The following formation energy and mean nearest-neighbour distance of 13 crystals of space group R3m come from calculations I ran in SIESTA with vdW-DF-C09.

```
crystal,formation energy (eV/atom),mean nearest-neighbour distance (Å)
BiSbTe2Se,-0.2608,3.0397
Hg4SnTeSe4,-0.2910,2.8694
NbTeS,-0.8602,2.5865
Ge5Sn3,0.0698,2.5800
SiPbAs2,0.1397,2.4829
MnSnS3,-0.6454,2.4584
Ga2In2AsP3,-0.2416,2.4413
Ge4Sn7C3,0.5771,2.4084
SiPbP2,0.1100,2.3701
SrHfO2,-2.6711,2.1241
Si7Ge4C3,0.3246,2.1188
CoCuSeO,-0.3491,1.9869
Ge2SiN4,-0.5764,1.8849
```

I see no clear relation between mean nearest-neighbour distance and formation energy in this table. SrHfO2 and Si7Ge4C3 have nearly the same mean nearest-neighbour distance (2.1241 Å and 2.1188 Å) but clearly different formation energy (-2.6711 eV/atom and 0.3246 eV/atom).